For this screening we calculated the mean nearest-neighbour distance and surface energy of 11 films with (100) faces using SevenNet-l3i5 as implemented in SevenNet 0.13.0, and the results are collected in the table.

```
crystal,crystal structure,film,mean nearest-neighbour distance (Å),surface energy (J/m²)
Sn(100),I4_1/amd,11.9 Å,3.035,0.3
ZrTiO4(100),I-4m2,3.9 Å,1.918,0.5
TiO2(100),rutile,4.6 Å,1.824,0.6
HfTiO4(100),I-4m2,7.8 Å,1.913,0.7
ZnCdO2(100),Pmn2_1,5.1 Å,1.988,0.7
TaVO4(100),I-4m2,7.7 Å,1.931,0.8
GeO2(100),rutile,9.0 Å,1.872,0.8
LaSi(100),Cmcm,4.6 Å,2.714,0.9
BaFe2AsP(100),I4mm,5.8 Å,2.418,1.0
SiO2(100),rutile,8.4 Å,1.743,1.0
ZrGa3(100),I4/mmm,7.8 Å,2.762,1.2
```

The surface energy does not follow the mean nearest-neighbour distance in any obvious way here.